The following 8 point defects in crystals that contain magnesium are listed with their defect formation energy and density of states near the Fermi level, as calculated in CP2K 2026.2 with PBE.

\begin{tabular}{lrrrr}
\hline
crystal & crystal structure & defect & defect formation energy (eV) & DOS within 0.4 eV of the Fermi level (states/eV per atom) \\
\hline
La6MgIn & Cm & La vacancy (site 5 of 6), cell of 23 atoms & 1.25 & 1.24 \\
CaMg4Hf & P-6m2 & Mg vacancy (site 2 of 3), cell of 35 atoms & 0.78 & 0.92 \\
CaLiMg2 & P4/mmm & B interstitial, cell of 33 atoms & 1.29 & 0.56 \\
YMgBiSb & P4/nmm & Sb vacancy, cell of 31 atoms & 1.76 & 0.48 \\
Mg & R-3m & Mg vacancy (site 1 of 2), cell of 26 atoms & 0.80 & 0.40 \\
MgRuSn4 & I4/mcm & Ru vacancy, cell of 23 atoms & 1.86 & 0.37 \\
MgHg2 & I4/mmm & H interstitial, cell of 28 atoms & 0.90 & 0.32 \\
Mg2ZnAg & Heusler & Zn-on-Mg antisite, cell of 32 atoms & 0.36 & 0.27 \\
\hline
\end{tabular}

No clear connection between defect formation energy and density of states near the Fermi level is apparent here. Of the crystals listed, the Ru vacancy in MgRuSn4 has the highest defect formation energy and the Zn-on-Mg antisite in Mg2ZnAg the lowest. The defects are neutral. Energies refer to atoms exchanged with the pure elements.